For 17 crystals that contain oxygen, the table shows the Debye temperature, Young's modulus, maximum zone-centre phonon frequency without LO shift and elastic constant C44. These were obtained from PBEsol calculations in VASP 6.6.1.

```
crystal,elastic Debye temperature (K),Young's modulus (GPa),"max. phonon at Γ, no LO shift (cm⁻¹)",C44 (GPa)
Rb3BrO (Pm-3m),183.1,28,182,8.23
Na3AgO (Pm-3m),298.9,48,343,17.74
MnZnC2O6 (R-3),544.8,132,1401,42.43
Mg2HgO3 (I4/mmm),393.9,136,537,54.64
ZrHfTiGeO8 (I-4),412.1,138,767,36.13
NiO (rock salt),444.7,145,337,48.11
YAsO4 (I4_1/amd),485.0,149,863,62.09
Li8GeO6 (R-3),771.9,168,653,84.18
LaYAl2O6 (P-3m1),516.2,172,874,116.18
IrSnO4 (I4_1md),453.6,227,762,90.17
NaLaHf2O6 (P4/mmm),475.7,227,798,63.17
BaHf2SnO6 (P4/mmm),459.5,239,771,72.69
ScZn2Al3O8 (R-3m),699.9,241,710,82.28
BaSrHf2O6 (I-42m),485.8,251,802,93.20
K2TaNbO6 (P4/mmm),652.0,308,819,97.11
Rb2TaNbO6 (P4/mmm),603.6,314,765,107.48
VO (Pm-3m),828.0,411,562,120.31
```

Most crystals with a higher elastic constant C44 also have a higher Debye temperature. The rule is not strict. Compare IrSnO4 with MnZnC2O6. The elastic constant C44 is higher for IrSnO4 (90.17 GPa) than for MnZnC2O6 (42.43 GPa). Still, the Debye temperature of IrSnO4 is lower, at 453.6 K against 544.8 K. The tendency also fails for LaYAl2O6 and Li8GeO6. Of the two, LaYAl2O6 has the higher elastic constant C44, 116.18 GPa against 84.18 GPa. Even so, its Debye temperature of 516.2 K is lower than the value of 771.9 K for Li8GeO6. The Debye temperature is highest for VO, with 828.0 K. It is lowest for Rb3BrO, with 183.1 K.